**Table of calculated volume per atom, minimum direct gap and refractive index: crystals of space group R-3m that contain oxygen**

The table lists the volume per atom, minimum direct gap and refractive index of 6 crystals of space group R-3m that contain oxygen, calculated with r2SCAN+D3(BJ)-ATM in the unnamed plane-wave code. Unlike the other columns, the mean atomic mass requires no calculation beyond the formula.

```json
[
  {"crystal": "AlGaCu2O4", "volume per atom (Å³)": 10.32, "minimum direct gap (eV)": 2.69, "long-wavelength refractive index": 2.3, "mean atomic mass (u)": 36.0},
  {"crystal": "AlGaAu2O4", "volume per atom (Å³)": 11.50, "minimum direct gap (eV)": 2.17, "long-wavelength refractive index": 2.7, "mean atomic mass (u)": 69.3},
  {"crystal": "YCuO2", "volume per atom (Å³)": 15.20, "minimum direct gap (eV)": 2.95, "long-wavelength refractive index": 2.2, "mean atomic mass (u)": 46.1},
  {"crystal": "GaCuO2", "volume per atom (Å³)": 10.82, "minimum direct gap (eV)": 2.23, "long-wavelength refractive index": 2.3, "mean atomic mass (u)": 41.3},
  {"crystal": "YAuO2", "volume per atom (Å³)": 16.38, "minimum direct gap (eV)": 3.00, "long-wavelength refractive index": 2.3, "mean atomic mass (u)": 79.5},
  {"crystal": "YAgO2", "volume per atom (Å³)": 16.37, "minimum direct gap (eV)": 3.52, "long-wavelength refractive index": 2.1, "mean atomic mass (u)": 57.2}
]
```

Where the refractive index is higher, the minimum direct gap is mostly smaller. Counter to this tendency, the minimum direct gap of YAuO2 (3.00 eV) is larger than that of YCuO2 (2.95 eV), even though the refractive index of YAuO2 is higher (2.3 vs 2.2). AlGaAu2O4 has the highest refractive index in the table, at 2.7, and YAgO2 the lowest, at 2.1.